## Surface energy, work function, mean nearest-neighbour distance and density of states near the Fermi level calculated for films that contain titanium

This table reports the surface energy, work function, mean nearest-neighbour distance and density of states near the Fermi level of 9 films that contain titanium, calculated with PBE using the unnamed code.

| crystal | crystal structure | film | surface energy (J/m²) | work function (eV) | mean nearest-neighbour distance (Å) | DOS within 0.2 eV of the Fermi level (states/eV per atom) |
|---|---|---|---|---|---|---|
| Ti4Al2CN(11-20) | P-3m1 | 6.1 Å | 2.3 | 3.30 | 2.198 | 0.68 |
| TiNbInC(11-20) | P-6m2 | 7.9 Å | 2.1 | 3.59 | 2.313 | 0.56 |
| Ti2AlC(11-20) | P6_3/mmc | 4.6 Å | 2.4 | 3.74 | 2.218 | 0.83 |
| TiSe(001) | Pnma | 9.4 Å | 1.0 | 3.94 | 2.538 | 1.16 |
| ZrTiC2(110) | P4/mmm | 6.8 Å | 1.5 | 3.97 | 2.203 | 0.26 |
| Ti3Au(111) | Cu3Au type | 9.3 Å | 1.8 | 4.21 | 2.846 | 1.70 |
| Ti2AlGa(110) | Pmmm | 4.6 Å | 1.7 | 4.30 | 2.748 | 1.64 |
| TiMo(010) | Cmmm | 16.4 Å | 2.2 | 4.58 | 2.679 | 1.20 |
| TiCo6Ge6(10-11) | P6/mmm | 11.4 Å | 1.5 | 4.81 | 2.402 | 0.74 |

The lowest density of states near the Fermi level is found for ZrTiC2(110) (0.26 states/eV per atom), the highest density of states near the Fermi level for Ti3Au(111) (1.70 states/eV per atom). In most cases, a higher density of states near the Fermi level goes together with a larger mean nearest-neighbour distance. An exception is Ti4Al2CN(11-20): its density of states near the Fermi level (0.68 states/eV per atom) is higher than that of TiNbInC(11-20) (0.56 states/eV per atom), yet its mean nearest-neighbour distance, 2.198 Å, is smaller than that of TiNbInC(11-20) (2.313 Å).